This table collects calculated band gaps for 10 crystals that contain potassium. The calculations used PBE and were carried out in GPAW. Geometries come from a prior relaxation with PBEsol. The mean atomic mass is computed from the formula and is not an output of the calculations.

| crystal | structure | band gap (eV) | mean atomic mass (u) |
|---|---|---|---|
| KLiNb2O6 | R3 | 2.77 | 32.78 |
| K2S3 | Pnma | 1.24 | 34.88 |
| KNbO3 | Pm | 1.96 | 36.00 |
| KNbO3 | cubic perovskite | 1.57 | 36.00 |
| K5AgS3 | P-62m | 1.18 | 44.39 |
| KBaNa4 | P-6m2 | 0.00 | 44.73 |
| KYIrO4 | I4mm | 0.00 | 54.89 |
| KHgAs | P6_3/mmc | 0.00 | 104.87 |
| KPt2Se3 | R-3m | 0.89 | 111.03 |
| K2CuBiI6 | Fm-3m | 0.22 | 111.21 |

With mean atomic mass values of 44.39 u and 44.73 u, K5AgS3 and KBaNa4 are close in mean atomic mass. Their band gap values, 1.18 eV and 0.00 eV, are not. In general, a higher mean atomic mass goes with a smaller band gap in this table. KPt2Se3 is an exception to this: its mean atomic mass is higher than that of KBaNa4 (111.03 u against 44.73 u), yet its band gap is larger (0.89 eV against 0.00 eV). A further case concerns K2CuBiI6 and KYIrO4. Here K2CuBiI6 has the higher mean atomic mass, 111.21 u against 54.89 u for KYIrO4, and its band gap (0.22 eV) is still larger than that of KYIrO4 (0.00 eV). The 3 crystals that contain niobium have a mean band gap of 2.10 eV, against 0.50 eV for the others.

Calculations of this kind do not show whether all of these crystals can be made. Some of them exist only on paper.